Maximum shift of a host atom and outward shift of the neighbours of point defects in crystals that contain yttrium

We ran MACE-MPA-0 in MACE on 15 point defects in crystals that contain yttrium. What came out is the maximum shift of a host atom and outward shift of the neighbours you see in the table.

| crystal | crystal structure | defect | max. shift of a host atom (Å) | mean outward shift of neighbours (Å) |
|---|---|---|---|---|
| YSc4N5 | I4/mmm | N vacancy (next to 5 Sc and 1 Y), cell of 49 atoms | 0.1 | 0.135 |
| YRu3B2 | P6/mmm | Ru-on-Y antisite, cell of 36 atoms | 0.2 | −0.035 |
| YNbO4 | P2/c | Nb vacancy, cell of 23 atoms | 0.4 | 0.262 |
| Y4TeSe2 | R-3m | Se vacancy, cell of 27 atoms | 0.2 | −0.111 |
| LuYCo4 | F-43m | Co vacancy, cell of 23 atoms | 0.1 | 0.066 |
| YSc | WC type | Y-on-Sc antisite, −2.4% biaxial strain in the (0001) plane, cell of 36 atoms | 0.1 | 0.040 |
| Y2ScInN4 | R3m | Y vacancy (site 1 of 2), cell of 31 atoms | 0.2 | 0.134 |
| Y2ZnS4 | spinel | Y-on-Zn antisite, cell of 28 atoms | 0.2 | 0.159 |
| Ba2YCu3O7 | Pmmm | Ba vacancy, cell of 25 atoms | 0.2 | 0.035 |
| Y2GaInN4 | P-42m | In-on-Ga antisite, cell of 32 atoms | 0.2 | 0.186 |
| LaYTa2O8 | C2 | Ta vacancy (site 2 of 2), cell of 23 atoms | 1.9 | −0.485 |
| La5YO9 | Cm | O vacancy (site 9 of 9), cell of 29 atoms | 0.1 | 0.007 |
| YNiO3 | Pnma | O vacancy (4-fold site), cell of 39 atoms | 0.2 | 0.079 |
| Y2O3 | R-3c | O vacancy, cell of 29 atoms | 0.2 | 0.149 |
| Y2ScAlN4 | R-3m | Sc vacancy, cell of 31 atoms | 0.2 | 0.158 |

In this set of crystals, the maximum shift of a host atom and the outward shift of the neighbours don't show a clear connection. For the outward shift of the neighbours, the two ends are the Nb vacancy in YNbO4 at 0.262 Å and the Ta vacancy in LaYTa2O8 at −0.485 Å.